The following table gathers the volume per atom and transverse speed of sound of 16 crystals that contain oxygen. All values come from calculations with MACE-MPA-0, carried out in MACE 0.3.16.

| crystal | structure | volume per atom (Å³) | transverse speed of sound (km/s) |
|---|---|---|---|
| Al3InO6 | C2/m | 11.07 | 4.30 |
| Zr2CO | P4/mmm | 12.57 | 4.08 |
| LaAl2BiO6 | R3 | 11.36 | 3.54 |
| LuNbO4 | P2_1 | 12.01 | 3.23 |
| YWO4 | Cmmm | 13.64 | 3.18 |
| RbGaSiO4 | P6_3 | 16.20 | 3.11 |
| SrMgO4 | P2_1/c | 12.54 | 3.07 |
| MgZnSnO4 | Pmc2_1 | 11.91 | 2.95 |
| Ga2InBiO6 | P-3m1 | 12.87 | 2.88 |
| MgGeSn2O6 | R3 | 12.65 | 2.72 |
| TaO | Pm-3m | 12.79 | 2.71 |
| InCuSn2O6 | R3 | 12.79 | 2.63 |
| EuHfSO2 | P4/mmm | 17.31 | 2.61 |
| Ca8Bi4SO | Cmmm | 29.66 | 2.38 |
| InAsO3 | R3m | 16.10 | 2.23 |
| Na2LiAgO2 | C2/c | 15.38 | 1.72 |

The table suggests that the transverse speed of sound generally runs against the volume per atom: crystals whose volume per atom is larger mostly have a transverse speed of sound that is lower. The tendency does not hold for RbGaSiO4 and InCuSn2O6. With a larger volume per atom (16.20 Å³ against 12.79 Å³), RbGaSiO4 still has a higher transverse speed of sound (3.11 km/s against 2.63 km/s). Of the crystals in the table, Al3InO6 has the highest transverse speed of sound, 4.30 km/s, and Na2LiAgO2 the lowest, 1.72 km/s.